## Selenium-doped crystals: calculated distance to the site's neighbours, substitution energy and gap between filled and empty levels

The entries of the following table give the distance to the site's neighbours, substitution energy and gap between filled and empty levels of 9 selenium-doped crystals, as computed with r2SCAN+rVV10 in the unnamed code.

| crystal | crystal structure | defect | mean distance to neighbours (Å) | substitution energy (eV) | gap between filled and empty levels (eV) |
|---|---|---|---|---|---|
| Sn2Sb2Te4S | P-3m1 | Se-doped, cell of 36 atoms | 3.052 | −0.27 | 0.2 |
| Y3BiO3 | C2/m | Se-doped, cell of 28 atoms | 2.745 | 3.61 | 0.4 |
| Mo4Te5S3 | Cm | Se-doped, cell of 24 atoms | 2.548 | 0.41 | 0.7 |
| Ag2HgGeTe3S | Cm | Se-doped, cell of 32 atoms | 2.514 | 0.19 | 0.3 |
| Sc2O3 | C2/m | Se-doped, cell of 45 atoms | 2.507 | 5.77 | 3.0 |
| Sr3Ti2O7 | I4/mmm | Se-doped, cell of 48 atoms | 2.400 | 5.66 | 1.7 |
| Ga2TeS2 | I4_1md | Se-doped, cell of 30 atoms | 2.369 | −0.34 | 2.4 |
| ScVO4 | I4_1/amd | Se-doped, cell of 36 atoms | 2.182 | 5.06 | 2.0 |
| SrTiO3 | I4/mcm | Se-doped, cell of 40 atoms | 2.001 | 9.60 | 1.2 |

In these crystals, a larger distance to the site's neighbours generally goes along with a smaller gap between filled and empty levels. Comparing Se-doped Sc2O3 with Se-doped SrTiO3 shows a departure from the tendency: Se-doped Sc2O3 has the larger distance to the site's neighbours (2.507 Å versus 2.001 Å) but the larger gap between filled and empty levels (3.0 eV versus 1.2 eV).

Only neutral defects are treated, and their energies are taken relative to the pure elements with which atoms are exchanged.